Calculated shear modulus, elastic constant C33, maximum zone-centre phonon frequency without LO shift and Poisson's ratio for crystals that contain silicon

Below are the shear modulus, elastic constant C33, maximum zone-centre phonon frequency without LO shift and Poisson's ratio of 11 crystals that contain silicon. Each value was computed with PET-OMat-S in UPET 0.3.1.

| crystal | structure | shear modulus (GPa) | C33 (GPa) | max. phonon at Γ, no LO shift (cm⁻¹) | Poisson's ratio |
|---|---|---|---|---|---|
| Ce4MnFe3Si4 | P-4m2 | 28.0 | 102.3 | 381 | 0.344 |
| LaFe3Si2 | P6/mmm | 57.6 | 176.8 | 413 | 0.290 |
| MnAl2Si | P6_3/mmc | 56.9 | 228.4 | 382 | 0.316 |
| Si7Ge4C3 | R3m | 51.8 | 238.9 | 785 | 0.270 |
| TaNiSi2 | I4/mmm | 39.3 | 269.6 | 298 | 0.389 |
| Zr3Si3N8 | P-6 | 36.9 | 284.0 | 923 | 0.371 |
| Ti4SiGe | P-6m2 | 74.2 | 293.4 | 339 | 0.266 |
| Si4GeC5 | I-4 | 173.5 | 360.5 | 826 | 0.160 |
| TaSi5SnC5 | P3 | 97.1 | 393.6 | 758 | 0.256 |
| InSiCN | P3m1 | 106.3 | 405.5 | 796 | 0.223 |
| VSi5C6 | P3m1 | 132.9 | 463.8 | 881 | 0.234 |

As a rule, a higher shear modulus goes with a higher elastic constant C33, though not in every case. LaFe3Si2 and Zr3Si3N8 run against this tendency. Although the shear modulus of LaFe3Si2 is higher, 57.6 GPa as against 36.9 GPa, its elastic constant C33 (176.8 GPa) is lower than that of Zr3Si3N8 (284.0 GPa). VSi5C6 has the highest elastic constant C33 in the table (463.8 GPa). The lowest elastic constant C33 is found for Ce4MnFe3Si4 (102.3 GPa). The 5 crystals that contain carbon have a mean elastic constant C33 of 372.5 GPa. For the others the mean is 225.8 GPa.